Crystals that contain iodine: density and formation energy

Using CP2K and the LDA method, we computed the density and formation energy for 13 crystals that contain iodine, and the table gathers them in one place. The mean atomic mass in the table is not a result of the calculations. It follows directly from the chemical formula.

```
crystal,structure,density (g/cm³),formation energy (eV/atom),mean atomic mass (u)
CdGeI2O2,Pmm2,6.153,-1.019,78
InCuI3Br,Cm,5.799,-0.749,106
Bi4IN,P3m1,9.770,0.170,163
SbTeI,P3m1,6.043,-0.423,125
Sn2INF4,Pmmm,4.278,-1.041,57
RbKIBr,R3m,3.554,-1.942,83
Sb2AsI2Cl,Pmc2_1,5.635,-0.458,101
Sb2PI2Cl,Pmc2_1,5.396,-0.430,94
GaCuI4,C2/m,5.948,-0.625,107
Ca2IBr3,P-6m2,3.149,-2.081,74
Zr2I3Br3,Pm,5.191,-1.594,100
Ca2PI,R-3m,3.560,-1.639,60
Bi4INO4,C2/m,9.446,-0.711,104
```

Of all the crystals in the table, Bi4IN has the highest formation energy, at 0.170 eV/atom, and Ca2IBr3 has the lowest, at -2.081 eV/atom. Crystals with a higher density tend to have a higher formation energy as well. The tendency does not hold everywhere. Compared with Sb2PI2Cl, CdGeI2O2 has a higher density (6.153 g/cm³ against 5.396 g/cm³) but a lower formation energy (-1.019 eV/atom against -0.430 eV/atom).